Using the unnamed code at the r2SCAN+D3(BJ) level, I obtained the band gap and electronic permittivity of 12 crystals of three elements, as listed below. I did not relax the structures again, as this had been done beforehand with r2SCAN. The mean atomic mass is not a result of my calculations. It follows directly from the formula.

<table>
<tr><th>crystal</th><th>band gap (eV)</th><th>electronic relative permittivity</th><th>mean atomic mass (u)</th></tr>
<tr><td>Ga2TeS2 (I4_1md)</td><td>2.485</td><td>5.8</td><td>66.2</td></tr>
<tr><td>ZrHf3O8 (P1)</td><td>4.422</td><td>4.6</td><td>62.9</td></tr>
<tr><td>LaCS (C2/m)</td><td>2.008</td><td>5.9</td><td>61.0</td></tr>
<tr><td>LaNbS4 (I4_1/a)</td><td>1.583</td><td>7.6</td><td>60.0</td></tr>
<tr><td>Ba4ClF7 (Pm)</td><td>6.717</td><td>2.4</td><td>59.8</td></tr>
<tr><td>TaGaO4 (C2/m)</td><td>4.710</td><td>3.9</td><td>52.4</td></tr>
<tr><td>Cs3NbO8 (I-42m)</td><td>3.377</td><td>2.8</td><td>51.6</td></tr>
<tr><td>LuVO4 (I4_1/amd)</td><td>3.316</td><td>4.1</td><td>48.3</td></tr>
<tr><td>GeSnO4 (I4_1md)</td><td>1.917</td><td>4.1</td><td>42.6</td></tr>
<tr><td>InAlN2 (Cm)</td><td>1.619</td><td>5.6</td><td>42.5</td></tr>
<tr><td>ScInO3 (Cm)</td><td>3.066</td><td>4.3</td><td>41.6</td></tr>
<tr><td>MgSiP2 (I-42d)</td><td>1.617</td><td>7.7</td><td>28.6</td></tr>
</table>

Crystals with a higher electronic permittivity mostly have a smaller band gap. One counterexample is ZrHf3O8 compared with GeSnO4. Its electronic permittivity is higher (4.6 versus 4.1), while its band gap is larger (4.422 eV versus 1.917 eV). A further exception is LaCS against InAlN2: LaCS has the higher electronic permittivity (5.9 versus 5.6), but its band gap is larger, at 2.008 eV compared with 1.619 eV.